CP2K was used to compute the effective electron mass and band gap of 8 crystals that contain titanium with rev-vdW-DF2. The table collects the results. A separate method, r2SCAN, was used earlier to relax the crystal structures. The mean atomic mass is bookkeeping. It follows from the formula of each crystal.

| crystal | electron mass (mₑ) | band gap (eV) | mean atomic mass (u) |
|---|---|---|---|
| Zr2HfTiO8 (C222) | 0.8 | 2.910 | 44.73 |
| CaTiO3 (cubic perovskite) | 0.5 | 1.867 | 27.19 |
| Sr2ZrTiO6 (I4/m) | 0.7 | 2.619 | 41.03 |
| BaTiAg2S4 (I222) | 0.5 | 0.349 | 66.15 |
| Ba2ZrTiO6 (Fm-3m) | 0.6 | 2.285 | 50.97 |
| BaTiO3 (cubic perovskite) | 0.6 | 1.713 | 46.64 |
| Zr2HfTiO8 (I-42m) | 2.9 | 3.419 | 44.73 |
| Ba3ZrTi2O9 (Pmm2) | 0.7 | 2.083 | 49.53 |

Zr2HfTiO8 (I-42m) has the largest band gap in the table, at 3.419 eV. BaTiAg2S4 has the smallest, at 0.349 eV. There is a clear trend. A larger effective electron mass tends to come with a larger band gap. A few crystals may break it. Not every crystal fits. BaTiO3 has a larger effective electron mass than CaTiO3, 0.6 mₑ against 0.5 mₑ. Yet its band gap is smaller, 1.713 eV against 1.867 eV. On average, the band gap is 2.663 eV for the 5 crystals that contain zirconium, and 1.310 eV for the others.